We calculated the minimum direct gaps of 15 crystals of space group P3m1 that contain nitrogen with LDA, using CP2K, and list them in the following table. Lattice parameters and atomic positions were fixed at the values from a PBEsol relaxation. The mean atomic mass is taken from the formulas. It is not an output of the calculations.

```
crystal     mean atomic mass (u)  minimum direct gap (eV)
Al4InBN6                    26.5                      1.4
Sc2GaBN4                    28.3                      2.3
YAl3Ga2N6                   32.8                      2.3
Sc4AlGa3N8                  33.0                      2.4
YScAlN3                     33.8                      1.4
Al2Ga3InN6                  38.5                      1.2
YScGaN3                     40.9                      1.7
Y3AlN4                      43.7                      2.1
ScGaInN3                    45.3                      1.7
GaIn2BN4                    45.8                      0.5
AlGaIn2N4                   47.8                      0.5
YScInN3                     48.5                      1.9
AlIn2N3                     49.8                      0.2
YAlIn2N4                    50.2                      0.8
GaInN2                      53.1                      0.3
```

In most cases, the higher the mean atomic mass, the smaller the minimum direct gap. Exceptions exist. One is YScInN3, whose mean atomic mass of 48.5 u is higher than the 38.5 u of Al2Ga3InN6, while its minimum direct gap of 1.9 eV is larger than the 1.2 eV of Al2Ga3InN6.

The same kind of exception is seen for Y3AlN4 relative to Al4InBN6. The mean atomic mass of Y3AlN4 is higher at 43.7 u versus 26.5 u, yet its minimum direct gap of 2.1 eV is larger than the 1.4 eV found for Al4InBN6. The mean minimum direct gap is 0.9 eV among the 9 crystals that contain indium and 2.0 eV among the rest. The largest minimum direct gap in the table belongs to Sc4AlGa3N8 (2.4 eV), the smallest minimum direct gap to AlIn2N3 (0.2 eV). The mean atomic mass of ScGaInN3 (45.3 u) is close to that of GaIn2BN4 (45.8 u), yet their minimum direct gap values differ clearly (1.7 eV and 0.5 eV). Calculations of this kind do not show whether all of these crystals can be made. Some of them exist only on paper.